Please find below the density and volume per atom of 17 crystals that contain indium, which I calculated with PW91 in VASP. The column for mean atomic mass requires no calculation, since it follows from the formula.

```
crystal     structure  mean atomic mass (u)  density (g/cm³)  volume per atom (Å³)
InAlN2           R-3m                 42.45            6.581                 10.71
Al2InAsN4       P-42m                 37.47            4.761                 13.07
MgIn2O4        spinel                 45.42            5.707                 13.22
InN           WC type                 64.41            7.878                 13.58
AlIn2N3        Cmc2_1                 49.77            5.922                 13.96
AlGa2InS6          R3                 47.36            4.043                 19.45
GaInS3            R3c                 56.14            4.485                 20.79
InP         rock salt                 72.90            5.688                 21.28
In2AsN         Pmn2_1                 79.64            6.068                 21.79
InAg2Sn          Cmmm                112.32            8.522                 21.88
In2Ag3Sn2        C2/m                112.95            8.182                 22.92
InAs        rock salt                 94.87            6.622                 23.79
AlGa2InAs4      P-4m2                 72.62            4.816                 25.04
AlGaIn2Se6      P-6m2                 80.02            5.223                 25.44
GaInAs2          P3m1                 83.60            5.206                 26.66
InBi        rock salt                161.90            8.474                 31.73
Al3In2Bi5         R3m                135.55            6.222                 36.18
```

Crystals with a higher mean atomic mass tend, on the whole, to have a larger volume per atom as well. An exception can be seen in InAg2Sn, whose mean atomic mass (112.32 u) is higher than that of AlGa2InAs4 (72.62 u), while its volume per atom (21.88 Å³) is smaller than that of AlGa2InAs4 (25.04 Å³). Taking separately the 5 crystals that contain nitrogen, I find a mean volume per atom of 14.62 Å³, compared with 24.03 Å³ for the other crystals.